Band gaps of crystals that contain scandium

The table holds band gaps for 20 crystals that contain scandium. The values come from PBE calculations run in GPAW 26.7.0. The crystal structures were relaxed beforehand with PBEsol. No calculation lies behind the mean atomic mass. The formula fixes it.

| crystal | mean atomic mass (u) | band gap (eV) |
|---|---|---|
| CaLuScTe2Se2 (P2/m) | 96 | 0.5 |
| ScGeSbTe4 (I-4m2) | 107 | 0.0 |
| YScGaN3 (I4mm) | 41 | 0.7 |
| Y3ScO6 (P-3m1) | 41 | 3.4 |
| Mg3ScAlO6 (R3m) | 22 | 2.9 |
| ScAlO3 (C2/m) | 24 | 4.2 |
| ScVGaAs (Pmn2_1) | 60 | 0.0 |
| Sc3InN4 (Pmmn) | 38 | 1.3 |
| Sc2AlGaSe6 (R3) | 66 | 0.5 |
| Sc6NiTe2 (P-62m) | 65 | 0.0 |
| LaScIn2O6 (P-3m1) | 51 | 2.0 |
| ScZn2GaIn2O8 (Pm) | 43 | 1.6 |
| Sc2In (P6_3/mmc) | 68 | 0.0 |
| BaScIr6Si4 (P6/mmm) | 121 | 0.0 |
| ScNbGa2 (Pmm2) | 69 | 0.0 |
| ScAlP2 (P-4m2) | 33 | 1.0 |
| ScAl2InO6 (Cm) | 31 | 3.5 |
| ScAlGaN3 (Cm) | 31 | 3.0 |
| ScGaN2 (C2/m) | 36 | 1.2 |
| Sc4C3N (Pm-3m) | 29 | 0.0 |

As a rule, a higher mean atomic mass goes with a smaller band gap, though not in every case. LaScIn2O6 goes against this: its mean atomic mass is higher than that of Sc4C3N (51 u against 29 u), yet its band gap is larger (2.0 eV against 0.0 eV). CaLuScTe2Se2 and ScVGaAs also break the trend. CaLuScTe2Se2 has the higher mean atomic mass, 96 u against 60 u, yet its band gap is larger than that of ScVGaAs, 0.5 eV against 0.0 eV. The 6 crystals that contain oxygen have a mean band gap of 2.9 eV, the others one of 0.6 eV.